### Minimum direct gaps across crystals that contain gallium

The table below lists the minimum direct gaps of 8 crystals that contain gallium, calculated with r2SCAN+SOC in VASP. The structures were not relaxed with the method used for these calculations. They come from an earlier relaxation with PBEsol. The mean atomic mass is not a calculated result. It follows directly from the chemical formula.

| crystal | structure | minimum direct gap (eV) | mean atomic mass (u) |
|---|---|---|---|
| GaSb | zinc blende | 0.250 | 96 |
| GaInN2 | R3m | 0.559 | 53 |
| GaAs | wurtzite | 0.748 | 72 |
| GaAs | zinc blende | 0.855 | 72 |
| GaN | wurtzite | 2.335 | 42 |
| GaP | zinc blende | 2.390 | 50 |
| ScGaN2 | P3m1 | 2.747 | 36 |
| Al2GaN3 | P3m1 | 3.508 | 28 |

The largest minimum direct gap in the table, 3.508 eV, is found for Al2GaN3. At the other end, GaSb has the smallest minimum direct gap, 0.250 eV. Crystals with a higher mean atomic mass tend to have a smaller minimum direct gap, though not without exceptions. Compare GaAs (zinc blende) and GaInN2. The mean atomic mass of GaAs (zinc blende) (72 u) is higher than that of GaInN2 (53 u), but the minimum direct gap of GaAs (zinc blende) (0.855 eV) is larger than that of GaInN2 (0.559 eV). The minimum direct gap falls without a break along GaP 2.390 eV, GaAs (zinc blende) 0.855 eV, GaSb 0.250 eV, where one element is replaced by the one below it in the periodic table.